Here are 9 crystals of three elements. Their effective hole mass and band gap were calculated with MS2 in GPAW 26.7.0. All structures had been relaxed with PBEsol before these runs. Only the mean atomic mass is not a calculated value. It follows from the formula.

| crystal | hole mass (mₑ) | band gap (eV) | mean atomic mass (u) |
|---|---|---|---|
| HfSi2O6 (C2) | 3.74 | 5.472 | 36.7 |
| CsRbO2 (Imm2) | 1.92 | 2.327 | 62.6 |
| MgSnO3 (R-3) | 1.78 | 3.100 | 38.2 |
| Ge2N2O (Cmc2_1) | 1.41 | 3.144 | 37.9 |
| Ag2ClF (P4/mmm) | 0.61 | 0.327 | 67.5 |
| ZrNiGe (half-Heusler) | 0.58 | 0.735 | 74.2 |
| Al3AsP2 (Cm) | 0.41 | 2.139 | 36.3 |
| Si6Ge5Sn (P3m1) | 0.21 | 0.444 | 54.2 |
| NaAsSe2 (Cm) | 0.16 | 0.768 | 64.0 |

The largest effective hole mass belongs to HfSi2O6 (3.74 mₑ) and the smallest to NaAsSe2 (0.16 mₑ). A larger effective hole mass usually goes with a larger band gap. One exception is Ag2ClF. Its effective hole mass is larger than that of NaAsSe2 (0.61 mₑ vs 0.16 mₑ), but its band gap is smaller (0.327 eV vs 0.768 eV). Another exception is CsRbO2 against Ge2N2O. The effective hole mass of CsRbO2 is larger, 1.92 mₑ against 1.41 mₑ, but its band gap of 2.327 eV is smaller than the 3.144 eV of Ge2N2O. For the 4 entries that contain oxygen, the effective hole mass averages 2.21 mₑ. The remaining ones average 0.39 mₑ.